### Overview of the calculated elastic constant C44 and elastic constant C13 of crystals that contain strontium

The elastic constant C44 and elastic constant C13 of 13 crystals that contain strontium are listed in the table below. All values were calculated with MACE-MPA-0 in MACE.

| crystal | structure | C44 (GPa) | C13 (GPa) |
|---|---|---|---|
| SrNb2SnO6 | P4/mmm | 26 | 119.19 |
| BaSr2Ge3O9 | P4/mmm | 143 | 107.47 |
| Sr2SnBiP2 | P4mm | 2 | 18.51 |
| K5Sr2Bi3 | I4/mmm | 8 | 8.51 |
| SrTi2GeO6 | P4/mmm | 78 | 107.74 |
| SrHfNi2Sb2 | R3m | 39 | 40.01 |
| BaSrPt10 | P6/mmm | 67 | 128.61 |
| Sr2ZrNbO6 | P4/m | 66 | 97.28 |
| Sr2GaAgO4 | P4/mmm | 15 | 51.21 |
| Sr3HfSnO7 | I4mm | 64 | 76.30 |
| Sr4Bi2O | I4/mmm | 21 | 21.24 |
| BaSrCuTeO2 | P4/mmm | 26 | 28.35 |
| SrLi4Se2I2 | P4/mmm | 7 | 15.70 |

Values of the elastic constant C44 range from 2 GPa for Sr2SnBiP2 to 143 GPa for BaSr2Ge3O9. A broad positive relation between elastic constant C44 and elastic constant C13 is seen: the crystals with a higher elastic constant C44 mostly show a higher elastic constant C13.

The tendency does not hold for Sr2ZrNbO6 and SrNb2SnO6. With an elastic constant C44 of 66 GPa, Sr2ZrNbO6 exceeds SrNb2SnO6 (26 GPa), but its elastic constant C13, 97.28 GPa, is lower than that of SrNb2SnO6, 119.19 GPa. For the remaining crystals the mean elastic constant C44 is 33 GPa, whereas for the 3 crystals that contain barium it is 79 GPa.